Calculated volume per atom, density and density of states near the Fermi level of crystals of two elements

We calculated the volume per atom, density and density of states near the Fermi level of 14 crystals of two elements with rev-vdW-DF2, using CP2K, and collect the results here. Note that the mean atomic mass comes from the formula alone, not from the calculations.

<table>
<tr><th>crystal</th><th>structure</th><th>volume per atom (Å³)</th><th>density (g/cm³)</th><th>mean atomic mass (u)</th><th>DOS within 0.2 eV of the Fermi level (states/eV per atom)</th></tr>
<tr><td>ZrOs</td><td>CsCl type</td><td>17.573</td><td>13.30</td><td>141</td><td>0.24</td></tr>
<tr><td>VPt2</td><td>Immm</td><td>14.543</td><td>16.79</td><td>147</td><td>0.70</td></tr>
<tr><td>TaSe2</td><td>P6_3/mmc</td><td>22.536</td><td>8.32</td><td>113</td><td>0.81</td></tr>
<tr><td>CdPt3</td><td>Cu3Au type</td><td>16.333</td><td>17.73</td><td>174</td><td>1.02</td></tr>
<tr><td>HfC</td><td>NiAs type</td><td>12.951</td><td>12.21</td><td>95</td><td>0.22</td></tr>
<tr><td>IrTe2</td><td>CdI2 type</td><td>25.718</td><td>9.63</td><td>149</td><td>0.66</td></tr>
<tr><td>Pd2Ge</td><td>P6_3/mmc</td><td>15.375</td><td>10.28</td><td>95</td><td>0.58</td></tr>
<tr><td>Co2Ge</td><td>P6_3/mmc</td><td>11.546</td><td>9.13</td><td>63</td><td>1.08</td></tr>
<tr><td>In3Pd2</td><td>P-3m1</td><td>20.576</td><td>8.99</td><td>111</td><td>0.31</td></tr>
<tr><td>MgPd3</td><td>Cu3Au type</td><td>15.531</td><td>9.18</td><td>86</td><td>1.00</td></tr>
<tr><td>TiAl3</td><td>I4/mmm</td><td>15.895</td><td>3.36</td><td>32</td><td>0.45</td></tr>
<tr><td>Pt2Si</td><td>I4/mmm</td><td>15.698</td><td>14.75</td><td>139</td><td>0.26</td></tr>
<tr><td>ScAs</td><td>rock salt</td><td>20.460</td><td>4.86</td><td>60</td><td>0.13</td></tr>
<tr><td>ZnAg3</td><td>Cu3Au type</td><td>16.789</td><td>9.62</td><td>97</td><td>0.27</td></tr>
</table>

Of all the crystals listed, CdPt3 has the highest density (17.73 g/cm³) and TiAl3 the lowest (3.36 g/cm³). If you sort the crystals by density, the mean atomic mass mostly increases along with it, though a few crystals break the pattern. The trend does not hold for HfC and TaSe2. With 12.21 g/cm³ against 8.32 g/cm³, HfC has the higher density, and still its mean atomic mass, at 95 u, is lower than that of TaSe2, at 113 u. Density is mean atomic mass over volume per atom, so heavier atoms can still give a lower density if they are spread out enough. That is the case for TaSe2, with 22.536 Å³ per atom against 12.951 Å³ for HfC. Averaged over the 3 crystals that contain platinum, the density is 16.42 g/cm³. For the rest of the table it is 8.99 g/cm³.